**Calculated effective electron mass, lattice parameter c, density and band gap of crystals of space group C2/m that contain chlorine**

Calculations with PBE+D3 in CP2K have given us the effective electron mass, lattice parameter c, density and band gap of 12 crystals of space group C2/m that contain chlorine, which are set out in the table below.

| crystal | electron mass (mₑ) | c (Å) | density (g/cm³) | band gap (eV) |
|---|---|---|---|---|
| Hg3Bi2S2Cl8 | 1.42 | 9.358 | 5.51 | 2.770 |
| AlCl3 | 1.29 | 6.191 | 2.45 | 5.030 |
| Mg3Bi2S2Cl8 | 0.95 | 8.884 | 3.69 | 1.849 |
| Cd3Bi2S2Cl8 | 0.81 | 9.174 | 4.55 | 2.582 |
| Zn3Bi2S2Cl8 | 0.74 | 9.071 | 4.36 | 2.543 |
| InCuCl4 | 0.60 | 6.479 | 3.77 | 0.318 |
| NaInCl4 | 0.53 | 7.000 | 2.98 | 3.031 |
| InAuCl4 | 0.49 | 7.155 | 4.71 | 0.750 |
| MgZnCl4 | 0.47 | 6.247 | 2.91 | 4.303 |
| CaCdCl4 | 0.47 | 6.961 | 3.08 | 3.638 |
| CaMgCl4 | 0.45 | 6.855 | 2.26 | 4.639 |
| MgCdCl4 | 0.42 | 6.606 | 3.21 | 3.779 |

Looking across the table, the density and the lattice parameter c mostly move together, so that a higher density usually comes with a larger lattice parameter c. Against this trend, InCuCl4 combines a higher density than NaInCl4 (3.77 g/cm³ versus 2.98 g/cm³) with a lattice parameter c that is smaller (6.479 Å versus 7.000 Å). Another pair that departs from the tendency is InAuCl4 and Zn3Bi2S2Cl8. Although the density of InAuCl4 is higher, at 4.71 g/cm³ compared with 4.36 g/cm³, its lattice parameter c is smaller, with 7.155 Å against 9.071 Å for Zn3Bi2S2Cl8. Along Zn3Bi2S2Cl8 9.071 Å, Cd3Bi2S2Cl8 9.174 Å, Hg3Bi2S2Cl8 9.358 Å, where only one element is replaced by the next one down its group, each step brings a rise in the lattice parameter c. On average, the lattice parameter c is 9.122 Å among the 4 crystals that contain sulfur, compared with 6.687 Å among the rest of the table.